### Minimum optical phonon frequency and density of crystals of space group I-4m2 that contain germanium

Take 13 crystals of space group I-4m2 that contain germanium. Their minimum optical phonon frequency and density were worked out with PET-OMat-S in UPET, and that is what the table shows.

```
crystal,min. optical phonon at Γ (cm⁻¹),density (g/cm³)
Si5Ge,118.76,2.82
Si4GeC5,179.18,3.77
Ga2GeS4,-169.75,4.09
SiGe9,62.39,4.81
ScGeSbSe4,-123.30,5.17
ScInGeSe4,-67.44,5.24
GeAs2Te2S2,-223.45,5.36
Sc2GeTe4,-50.17,5.41
GaGeSbSe4,-129.27,5.45
InGeBiSe4,-111.74,6.32
PdSiGe,-34.07,6.48
GeSn,60.54,6.68
NbRuGe2,-70.92,8.88
```

NbRuGe2 comes out with the highest density in the table, 8.88 g/cm³, while Si5Ge has the lowest, 2.82 g/cm³. Sorting by minimum optical phonon frequency leaves the densities scattered, so for this set there is no clear link between them. The mean density is 4.47 g/cm³ for the 4 crystals that contain silicon and 5.84 g/cm³ for all the rest.

The way these tables are set up, imaginary phonon frequencies appear as negative values, so a single negative entry is enough to say the structure isn't stable in this form.